Listed below are 9 crystals of space group P2_1/m that contain tellurium together with their lattice parameter b and lattice parameter a, as calculated with rev-vdW-DF2 using CP2K.

```
crystal,b (Å),a (Å)
NbBiTe4,3.8054,6.84
Pb2TeSe,4.5466,9.08
ZrTiTeSe3,3.7012,6.43
HfTiTeSe3,3.7011,6.42
ReMoTe4,3.5243,6.32
TiMoTeSe3,3.4657,6.23
Sn2TeSe,4.3976,9.35
TiSnTeSe3,3.7614,6.65
Ge2TeSe,4.0977,9.05
```

The largest lattice parameter a in the table belongs to Sn2TeSe (9.35 Å), the smallest to TiMoTeSe3 (6.23 Å). For most pairs of crystals, the one with the larger lattice parameter a also has the larger lattice parameter b. The trend does not hold for Sn2TeSe and Pb2TeSe. Although the lattice parameter a of Sn2TeSe is larger, at 9.35 Å compared with 9.08 Å, its lattice parameter b is smaller: 4.3976 Å against 4.5466 Å. Averaged over the 4 crystals that contain titanium, the lattice parameter a is 6.43 Å. For the remaining crystals the mean is 8.13 Å.